Listed below are 13 crystals that contain lanthanum with their maximum zone-centre phonon frequency without LO shift, formation energy and mean nearest-neighbour distance. All values were calculated with PET-OMat-S in UPET 0.3.1.

```
crystal     structure  max. phonon at Γ, no LO shift (cm⁻¹)  formation energy (eV/atom)  mean nearest-neighbour distance (Å)
LaGa5Ir        P4/mmm                                 212.2                     -0.5502                               2.7475
La2CuRuSb4      P-4m2                                 193.2                     -0.6270                               2.9461
LaWAs3           R-3c                                 263.8                     -0.3390                               2.6334
LaGe2          P6/mmm                                 179.5                     -0.6650                               2.8384
LaAlInAu3        P2/m                                 294.3                     -0.5986                               2.8423
La2ZnAg2Sn         Pc                                 179.8                     -0.4376                               2.8560
LaMn4In8       I4/mmm                                 230.7                     -0.0577                               2.8237
La4Se3           R-3m                                 177.5                     -1.6400                               3.0345
La2MnAlSe6      Fm-3m                                 287.1                     -1.0599                               2.6631
LaAl3Pd2       P6/mmm                                 383.2                     -0.8482                               2.7472
La2CoPdSi4       Amm2                                 397.5                     -0.6972                               2.5518
LaAlAu3Ge        P2/m                                 282.4                     -0.5724                               2.7990
LaInS3           P3m1                                 266.0                     -1.2310                               2.7249
```

Within this table, the formation energy gives no clear indication of the maximum zone-centre phonon frequency without LO shift. The highest formation energy in the table is found for LaMn4In8 (-0.0577 eV/atom), and the lowest for La4Se3 (-1.6400 eV/atom).